The table below lists the band gap and surface energy of 16 films that contain mercury, all calculated with PBE in the unnamed plane-wave code.

```
crystal             crystal structure    film  band gap (eV)  surface energy (J/m²)
CdHgSeS(11-20)                   P3m1   6.5 Å            1.5                  0.206
Cd2Hg2SeS3(11-20)                P3m1   6.4 Å            1.6                  0.216
ZnCdHgTe3(010)                   Imm2   6.9 Å            1.1                  0.194
FeHgPt2(110)                   P4/mmm   4.1 Å            0.0                  1.335
Cd3Hg2SeS4(11-20)                 R3m   6.4 Å            1.3                  0.283
Cd3Hg2Se2S3(11-20)                R3m   4.3 Å            1.6                  0.181
Sr3Hg2(100)                    P4/mbm   4.6 Å            0.0                  0.479
MgHgTeSe(11-20)                   R3m  13.5 Å            1.0                  0.188
NaHg2(10-11)                   P6/mmm  10.7 Å            0.0                  0.241
ZnHg4S5(11-20)                    R3m   8.3 Å            0.9                  0.151
MgCd3HgTe5(100)                  Imm2   9.4 Å            1.2                  0.202
GaHg2PtPb2(11-20)                R-3m   9.5 Å            0.0                  0.408
SrAg2Hg(001)                     Cmcm   7.5 Å            0.0                  0.629
HgSe(110)                 zinc blende   8.9 Å            0.6                  0.117
CdHgTeSe(11-20)                  P3m1   4.5 Å            1.8                  0.103
Ba4CdHgSn2(10-10)                R-3m   6.9 Å            0.0                  0.487
```

The mean band gap is 1.3 eV among the 7 crystals that contain selenium and 0.4 eV among those that do not. A larger band gap usually goes together with a lower surface energy in this table. The comparison of Cd2Hg2SeS3(11-20) with HgSe(110) runs against this pattern. Although Cd2Hg2SeS3(11-20) has a larger band gap (1.6 eV versus 0.6 eV), its surface energy of 0.216 J/m² is higher than that of HgSe(110) (0.117 J/m²).